Calculations with PBEsol in VASP were carried out for 8 crystals of space group I4/mmm, and the resulting elastic constant C44 and minimum optical phonon frequency are tabulated below. Unlike the other columns, the mean atomic mass is obtained from the formula alone and was not calculated.

| crystal | C44 (GPa) | min. optical phonon at Γ (cm⁻¹) | mean atomic mass (u) |
|---|---|---|---|
| ZrPb3 | 5.05 | 46.13 | 178.2 |
| LaYSi | 9.44 | 55.60 | 85.3 |
| K5Sr2As3 | 11.60 | 38.29 | 59.5 |
| Ba2TiO4 | 43.50 | -87.96 | 55.2 |
| Zr2TaP3 | 47.90 | 65.56 | 76.1 |
| YCo2B2 | 111.12 | 168.26 | 45.7 |
| Sc3GaN4 | 160.12 | 92.63 | 32.6 |
| Zr4TaC5 | 172.40 | 111.05 | 60.6 |

If the crystals are compared pairwise, the one with the higher elastic constant C44 mostly also has the higher minimum optical phonon frequency. Exceptions do occur. For Ba2TiO4, an elastic constant C44 of 43.50 GPa is found together with a minimum optical phonon frequency of -87.96 cm⁻¹, and for ZrPb3, an elastic constant C44 of 5.05 GPa together with a minimum optical phonon frequency of 46.13 cm⁻¹. Thus Ba2TiO4 has the higher elastic constant C44, but its minimum optical phonon frequency is lower. The highest elastic constant C44 in the table is found for Zr4TaC5, at 172.40 GPa, and the lowest elastic constant C44 for ZrPb3, at 5.05 GPa. In the table, imaginary phonon frequencies are written as negative numbers. A negative entry therefore indicates that the structure is not stable in this form.